Each row of the table is one of 6 crystals that contain selenium, and the columns give the mean nearest-neighbour distance and formation energy. These values were obtained by calculation with rev-vdW-DF2 in VASP.

```
crystal            mean nearest-neighbour distance (Å)  formation energy (eV/atom)
PtSnSe4 (C2/m)                                  2.5746                     −0.3644
Ga5InSe9 (P31m)                                 2.5710                     −0.4255
Nb2W2SeS7 (P3m1)                                2.4562                     −1.0241
Nb2MoSnSe8 (Pmm2)                               2.5962                     −0.5438
ZrPtSe2S2 (P3m1)                                2.5299                     −0.9638
TaPtTe2Se2 (Pm)                                 2.6037                     −0.4007
```

As a rough rule, crystals with a higher formation energy also tend to have a larger mean nearest-neighbour distance. PtSnSe4 and Nb2MoSnSe8 run against this tendency. PtSnSe4 has the higher formation energy of the two (−0.3644 eV/atom and −0.5438 eV/atom), while its mean nearest-neighbour distance is smaller (2.5746 Å and 2.5962 Å). For formation energy, the table runs from −1.0241 eV/atom for Nb2W2SeS7 up to −0.3644 eV/atom for PtSnSe4.